**Minimum direct gap, mean nearest-neighbour distance, surface energy and electron affinity of films that contain oxygen**

Each of the 13 films that contain oxygen in this table has its minimum direct gap, mean nearest-neighbour distance, surface energy and electron affinity from an r2SCAN calculation run in VASP.

| crystal | crystal structure | film | minimum direct gap (eV) | mean nearest-neighbour distance (Å) | surface energy (J/m²) | electron affinity (eV) |
|---|---|---|---|---|---|---|
| Au2O3(010) | Fdd2 | 6.4 Å | 0.381 | 1.9704 | 1.41 | 6.361 |
| TiSiO4(010) | Cmmm | 6.3 Å | 1.847 | 1.7783 | 0.96 | 6.211 |
| TiGeO4(010) | Cmmm | 6.5 Å | 2.213 | 1.8445 | 0.89 | 6.004 |
| SnSiO4(010) | Cmmm | 12.9 Å | 2.263 | 1.8438 | 1.42 | 5.372 |
| BaCeO3(001) | Pnma | 12.4 Å | 2.296 | 2.2882 | 0.93 | 3.025 |
| ZnSnO3(0001) | R-3 | 14.0 Å | 2.502 | 1.9970 | 0.56 | 4.525 |
| NbAlO4(010) | P2_12_12 | 4.9 Å | 2.974 | 1.8318 | 1.17 | 3.846 |
| Sr2MgWO6(100) | I4/m | 5.5 Å | 3.072 | 1.9527 | 1.26 | 1.935 |
| Hf2N2O(101) | I4/mmm | 11.2 Å | 3.167 | 2.0004 | 1.19 | 2.425 |
| ZrTiO4(001) | C2/m | 21.7 Å | 3.224 | 1.9356 | 1.40 | 3.447 |
| LaLuO3(001) | P2_1/m | 13.3 Å | 3.239 | 2.2287 | 1.85 | 0.969 |
| Mg5ZnO6(010) | Cmmm | 6.3 Å | 3.963 | 2.0909 | 1.08 | 1.652 |
| SiO2(0001) | P3_221 | 10.9 Å | 4.510 | 1.5889 | 2.59 | 4.240 |

- Sorting the table by electron affinity reveals a broad trend: crystals with a larger electron affinity mostly have a smaller minimum direct gap.
- One pair that goes against it is SiO2(0001) and Sr2MgWO6(100). Although SiO2(0001) has the larger electron affinity, 4.240 eV compared with 1.935 eV, its minimum direct gap of 4.510 eV is larger than the 3.072 eV of Sr2MgWO6(100).
- The largest minimum direct gap in the table belongs to SiO2(0001), at 4.510 eV, and the smallest minimum direct gap to Au2O3(010), at 0.381 eV.